Films that contain gold: surface energy and mean nearest-neighbour distance

This table covers 10 films that contain gold. It gives their surface energy and mean nearest-neighbour distance, calculated with PET-OMat-S. The program was UPET 0.3.1.

\begin{tabular}{lrrrr}
\hline
crystal & crystal structure & film & surface energy (J/m²) & mean nearest-neighbour distance (Å) \\
\hline
BaAu2Sn2(100) & P4/nmm & 7.1 Å & 0.6 & 2.9365 \\
CuAu2(0001) & P-3m1 & 13.3 Å & 0.6 & 2.6735 \\
NiAuSn2(11-20) & P-3m1 & 4.2 Å & 0.7 & 2.5628 \\
AgAu(101) & P4/mmm & 9.6 Å & 0.7 & 2.9163 \\
AuRuGe2(100) & Pmn2\_1 & 5.5 Å & 1.1 & 2.4739 \\
LuAuGe(11-20) & P6\_3mc & 4.4 Å & 1.1 & 2.7623 \\
MnZn2Au(110) & P4/mmm & 7.8 Å & 1.1 & 2.6796 \\
TiAu4(001) & I4/m & 4.0 Å & 1.2 & 2.7000 \\
AuPd(11-20) & R-3m & 4.2 Å & 1.3 & 2.7611 \\
Hf2Au(001) & I4/mmm & 5.9 Å & 2.4 & 2.9153 \\
\hline
\end{tabular}

There is no clear link between the mean nearest-neighbour distance and the surface energy in these data. Of all entries, BaAu2Sn2(100) has the largest mean nearest-neighbour distance: 2.9365 Å. At the other end is AuRuGe2(100), with 2.4739 Å.